# Results for crystals of 5 elements: band gap and effective hole mass

For 10 crystals of 5 elements, the table gives the band gap and effective hole mass as calculated with r2SCAN in VASP. Relaxation of the crystal structures had been done with PBE before the present calculations. Only the mean atomic mass comes from the formula. It is not an outcome of the calculations.

| crystal | structure | mean atomic mass (u) | band gap (eV) | hole mass (mₑ) |
|---|---|---|---|---|
| BaCaLuAsO6 | F-43m | 52 | 3.71 | 1.3 |
| SrCaWMoO8 | I-4 | 45 | 4.07 | 2.5 |
| MgZn2CdTe2Se2 | Cmm2 | 85 | 1.36 | 0.3 |
| Mg3SnPb2Se3S3 | Cm | 78 | 0.95 | 0.3 |
| YSc2Al2InN6 | C2 | 36 | 1.95 | 0.5 |
| LuAlGaInO6 | Cm | 48 | 2.79 | 2.5 |
| K8Ag2Au2Bi3Sb | Cm | 104 | 1.29 | 1.2 |
| Al2In2SbAsP2 | Pmm2 | 68 | 0.96 | 0.2 |
| K8Ag2Au2BiSb3 | Cm | 94 | 1.32 | 1.3 |
| CsRbNa4B2O6 | Pmm2 | 31 | 3.72 | 2.7 |

With 2.7 mₑ, CsRbNa4B2O6 has the largest effective hole mass of all, while the effective hole mass of Al2In2SbAsP2, 0.2 mₑ, is the smallest in the table. In most cases, where the effective hole mass is larger, the band gap is larger too.

Compare K8Ag2Au2Bi3Sb and MgZn2CdTe2Se2: the first has the larger effective hole mass, 1.2 mₑ against 0.3 mₑ, but its band gap is smaller, 1.29 eV against 1.36 eV. Among the crystals, 4 contain oxygen. Their effective hole masses average 2.2 mₑ, those of the others 0.6 mₑ.